The net spin moment per atom, density of states near the Fermi level and degree of spin polarisation near the Fermi level of crystals of four elements from calculation

We start with 11 crystals of four elements. Their net spin moment per atom, density of states near the Fermi level and degree of spin polarisation near the Fermi level were calculated with LDA in SIESTA 5.4.2, and the table shows the results. The structures themselves come from an earlier relaxation with PBEsol, not from the method used for the properties. Do not mistake the mean atomic mass for a computed property, because it comes straight from the formula of each crystal.

| crystal | structure | mean atomic mass (u) | net moment per atom (μB) | DOS within 0.2 eV of the Fermi level (states/eV per atom) | degree of spin polarisation (%) |
|---|---|---|---|---|---|
| ZrTl2NiTe4 | I-42m | 133.63 | 0.057 | 1.037 | 6 |
| NiPd2Pt2Ge | Pmmm | 122.39 | 0.129 | 0.950 | 31 |
| MnFe2Pd5Pt2 | P4mm | 108.89 | 1.161 | 1.053 | 27 |
| Fe2CoNi3Pt2 | Pmmm | 92.11 | 1.266 | 0.726 | 43 |
| BaHfFeO4 | I4mm | 62.24 | 0.349 | 0.320 | 69 |
| MnFe3CoNi | Amm2 | 56.68 | 1.716 | 1.594 | 5 |
| BaCaRu2O6 | P4/mmm | 47.55 | 0.196 | 0.806 | 11 |
| SrCoPO2 | P4/mmm | 41.91 | 0.197 | 0.804 | 42 |
| Sr2FeCoO6 | Fm-3m | 38.60 | 0.560 | 0.420 | 63 |
| BaSc2FeO6 | R-3 | 37.91 | 0.200 | 0.550 | 100 |
| Ca2MnCoO6 | P4/mmm | 29.00 | 0.485 | 0.601 | 15 |

Of all the crystals in the table, MnFe3CoNi has the highest density of states near the Fermi level, at 1.594 states/eV per atom, and BaHfFeO4 the lowest density of states near the Fermi level, at 0.320 states/eV per atom. A higher density of states near the Fermi level and a lower degree of spin polarisation near the Fermi level tend to go together in these crystals, even if not every crystal fits the pattern. One exception is worth pointing out: NiPd2Pt2Ge has a higher density of states near the Fermi level than Ca2MnCoO6 (0.950 states/eV per atom against 0.601 states/eV per atom), but its degree of spin polarisation near the Fermi level is higher, 31 % compared with 15 %. The mean density of states near the Fermi level is 0.584 states/eV per atom for the 6 crystals that contain oxygen and 1.072 states/eV per atom for all other crystals in the table.